Computed minimum direct gap and effective electron mass for a set of crystals that contain hafnium

For 6 crystals that contain hafnium, the minimum direct gap and effective electron mass were calculated with PBE+U, using Quantum ESPRESSO. The results are gathered in the table below. These calculations start from structures that had been relaxed with PBEsol, not with the method used for the values themselves. The mean atomic mass follows from the formula alone, so it is not among the calculated results.

| crystal | structure | mean atomic mass (u) | minimum direct gap (eV) | electron mass (mₑ) |
|---|---|---|---|---|
| HfTiPb2O6 | P4/mmm | 73.68 | 2.4 | 0.3 |
| NaHf2BiO6 | P4/mmm | 68.49 | 2.6 | 0.4 |
| Ba2HfTiO6 | Pmm2 | 59.70 | 2.9 | 1.9 |
| HfZnO3 | R3c | 58.37 | 3.9 | 0.4 |
| HfSi2SnO8 | Immm | 40.11 | 2.6 | 0.4 |
| Mg2HfTiO6 | P4/mmm | 37.10 | 1.2 | 0.3 |

Among the crystals in the table, HfZnO3 has the largest minimum direct gap (3.9 eV), and Mg2HfTiO6 has the smallest minimum direct gap (1.2 eV). Crystals with a larger minimum direct gap tend to have a larger effective electron mass as well. HfZnO3 and Ba2HfTiO6 are one example that goes against this tendency. HfZnO3 has the larger minimum direct gap (3.9 eV against 2.9 eV), but its effective electron mass is smaller: 0.4 mₑ against 1.9 mₑ. Among the crystals, 3 contain titanium. Their mean minimum direct gap is 2.2 eV, against 3.0 eV for the other crystals.